For 14 oxygen vacancies, the table gives the outward shift of the neighbours, maximum shift of a host atom and defect formation energy as r2SCAN calculations in the unnamed plane-wave code yield them.

```
crystal      crystal structure                                                                              defect  mean outward shift of neighbours (Å)  max. shift of a host atom (Å)  defect formation energy (eV)
BaO2                      Pnma                                           O vacancy (site 2 of 2), cell of 23 atoms                                -0.293                           0.30                         0.660
CuO                   P4_2/mmc                                                         O vacancy, cell of 31 atoms                                -0.141                           0.14                         2.216
ZnHgO2                    P3m1                                           O vacancy (4-fold site), cell of 35 atoms                                -0.011                           0.59                         2.490
Ca3Cu2Cl2O4             I4/mmm                                                         O vacancy, cell of 43 atoms                                -0.093                           0.15                         2.965
ZnRh2O4                 spinel                                                         O vacancy, cell of 55 atoms                                -0.130                           0.22                         3.285
ScGaSiGeO7                  P1                                           O vacancy (site 5 of 7), cell of 32 atoms                                -0.372                           0.62                         3.920
Li2NiO2                   Immm                                                         O vacancy, cell of 44 atoms                                 0.038                           0.17                         4.461
Sr2HfSnO6                 C2/m                                           O vacancy (3-fold site), cell of 29 atoms                                -0.127                           0.40                         5.163
MgZnO2                    R-3m                                                         O vacancy, cell of 63 atoms                                -0.051                           0.20                         5.648
ZrTi3O8                   Pmm2                                           O vacancy (site 5 of 6), cell of 47 atoms                                 0.074                           0.30                         5.910
BaTiO3                    Cmm2  O vacancy (5-fold site), +2.4% biaxial strain in the (110) plane, cell of 39 atoms                                 0.355                           0.35                         5.961
Mg2VO3                    Immm                                           O vacancy (site 2 of 2), cell of 47 atoms                                -0.021                           0.11                         6.447
Ba2ZrNbO6               P4/mmm                                 O vacancy (next to 1 Nb and 1 Zr), cell of 29 atoms                                 0.001                           0.04                         6.809
LaYO3                      R32                                           O vacancy (site 1 of 2), cell of 39 atoms                                 0.043                           0.06                         7.023
```

On the whole, the outward shift of the neighbours grows with the defect formation energy: where the defect formation energy is higher, the outward shift of the neighbours is mostly larger too. Compare the O vacancy in Sr2HfSnO6 with the O vacancy in ZnHgO2: the defect formation energy of the O vacancy in Sr2HfSnO6, 5.163 eV, exceeds that of the O vacancy in ZnHgO2, 2.490 eV, yet the outward shift of the neighbours of the O vacancy in Sr2HfSnO6, -0.127 Å, is smaller than the -0.011 Å of the O vacancy in ZnHgO2.

A further exception involves the O vacancy in Mg2VO3 and the O vacancy in Li2NiO2. The defect formation energy of the O vacancy in Mg2VO3 is higher than that of the O vacancy in Li2NiO2 (6.447 eV versus 4.461 eV), but the outward shift of the neighbours of the O vacancy in Mg2VO3, at -0.021 Å, is smaller than the 0.038 Å of the O vacancy in Li2NiO2. The O vacancy in BaO2 has the lowest defect formation energy of the set and the O vacancy in LaYO3 the highest, with 0.660 eV and 7.023 eV.